# Sheets that contain tellurium: calculated mean nearest-neighbour distance and band gap

This table gives the mean nearest-neighbour distance and band gap for 12 sheets that contain tellurium. The values come from calculations with PBE+D3, done in VASP.

| crystal | form | mean nearest-neighbour distance (Å) | band gap (eV) |
|---|---|---|---|
| Cu2TeS | 2 layers | 2.376 | 0.0 |
| LiGaTe2 | single layer | 2.700 | 0.0 |
| GaCuTe2 | single layer | 2.510 | 0.0 |
| NaGaTe2 | single layer | 2.897 | 0.0 |
| Bi2Te2Se | 3 layers | 3.068 | 0.4 |
| Bi2Te3 | 2 layers | 3.112 | 0.5 |
| GaTlTe2 | single layer | 2.729 | 0.5 |
| BiSbTe3 | parallel, Te over Sb | 3.070 | 0.6 |
| Ga2TeS | single layer | 2.485 | 0.9 |
| BiTeCl | 2 layers | 2.981 | 1.0 |
| Ga6Te3Se2S | single layer | 2.501 | 1.1 |
| Ga2TeSe | single layer | 2.519 | 1.2 |

Among the crystals, 3 contain selenium. Their mean band gap is 0.9 eV, against 0.4 eV for the rest. For these crystals, the band gap and the mean nearest-neighbour distance appear unrelated.